For 14 crystals of space group P3m1, the elastic constant C44, Debye temperature and Young's modulus were computed at the PET-MAD-S 1.6 level with UPET 0.3.1. The results are collected in the table.

```
crystal      C44 (GPa)  elastic Debye temperature (K)  Young's modulus (GPa)
GaB2SbAs2         57.3                         441.18                  166.7
Al3AsPN           45.2                         487.44                  118.8
SnPb2TeS2         38.3                         200.19                   61.5
YGaN2             35.5                         377.49                  108.7
In3P2N            29.0                         302.04                   89.5
Ga5InSb4As2       27.6                         258.35                   76.9
Zn4TeSe2S         24.9                         274.88                   74.4
In3As2P           22.3                         242.94                   67.2
Mg3Zn3SeS5        20.7                         334.09                   67.0
MgZnSeS           20.0                         302.38                   63.9
Mg2Zn2TeSe3       15.8                         243.12                   53.3
SiSn2Pb5          11.7                         137.90                   36.8
CdHg2Te2S         10.4                         139.80                   33.2
InAuSe2            4.7                         135.55                   28.9
```

The elastic constant C44 is mostly higher where the Young's modulus is higher. An exception is formed by Zn4TeSe2S and SnPb2TeS2: the Young's modulus of Zn4TeSe2S (74.4 GPa) is higher than that of SnPb2TeS2 (61.5 GPa), yet its elastic constant C44 (24.9 GPa) is lower than that of SnPb2TeS2 (38.3 GPa). A mean elastic constant C44 of 40.1 GPa is found for the 3 crystals that contain gallium, compared with 22.1 GPa for the remainder. Among the crystals listed, GaB2SbAs2 has the highest elastic constant C44, at 57.3 GPa, and InAuSe2 the lowest, at 4.7 GPa.